## Table: electron affinity, ionisation energy and minimum direct gap of films that contain sulfur

Below are the electron affinity, ionisation energy and minimum direct gap of 9 films that contain sulfur. None of these values is measured: each was calculated with PW91, using GPAW. Structural relaxation was done beforehand, with PBE.

```json
[
  {"crystal": "WSBr(001)", "crystal structure": "F-43m", "film": "5.0 Å", "electron affinity (eV)": 4.2, "ionisation energy (eV)": 4.47, "minimum direct gap (eV)": 0.27},
  {"crystal": "SnPbTeS(11-20)", "crystal structure": "R3m", "film": "6.6 Å", "electron affinity (eV)": 4.1, "ionisation energy (eV)": 4.51, "minimum direct gap (eV)": 0.71},
  {"crystal": "GaInS3(11-20)", "crystal structure": "R3c", "film": "6.4 Å", "electron affinity (eV)": 5.0, "ionisation energy (eV)": 6.15, "minimum direct gap (eV)": 1.13},
  {"crystal": "AgBiS2(11-20)", "crystal structure": "R-3m", "film": "4.0 Å", "electron affinity (eV)": 3.5, "ionisation energy (eV)": 4.88, "minimum direct gap (eV)": 1.45},
  {"crystal": "AgGaS2(110)", "crystal structure": "I-42d", "film": "6.1 Å", "electron affinity (eV)": 4.1, "ionisation energy (eV)": 6.05, "minimum direct gap (eV)": 1.98},
  {"crystal": "ZnCdSeS(11-20)", "crystal structure": "P3m1", "film": "6.2 Å", "electron affinity (eV)": 4.0, "ionisation energy (eV)": 6.06, "minimum direct gap (eV)": 2.04},
  {"crystal": "CdS(110)", "crystal structure": "zinc blende", "film": "4.2 Å", "electron affinity (eV)": 3.8, "ionisation energy (eV)": 6.08, "minimum direct gap (eV)": 2.25},
  {"crystal": "Mg2TeS(010)", "crystal structure": "Cm", "film": "10.8 Å", "electron affinity (eV)": 3.5, "ionisation energy (eV)": 5.73, "minimum direct gap (eV)": 2.25},
  {"crystal": "MgZn3Se2S2(11-20)", "crystal structure": "P3m1", "film": "8.0 Å", "electron affinity (eV)": 3.7, "ionisation energy (eV)": 6.06, "minimum direct gap (eV)": 2.32}
]
```

The largest minimum direct gap here is that of MgZn3Se2S2(11-20), 2.32 eV, and the smallest is found for WSBr(001), 0.27 eV. The electron affinity and the minimum direct gap broadly move in opposite directions. A crystal with a larger electron affinity will usually have a smaller minimum direct gap, though not always. CdS(110) and AgBiS2(11-20) go against this tendency. The electron affinity is larger for CdS(110) (3.8 eV) than for AgBiS2(11-20) (3.5 eV), whereas the minimum direct gap of CdS(110), 2.25 eV, is larger than that of AgBiS2(11-20), 1.45 eV.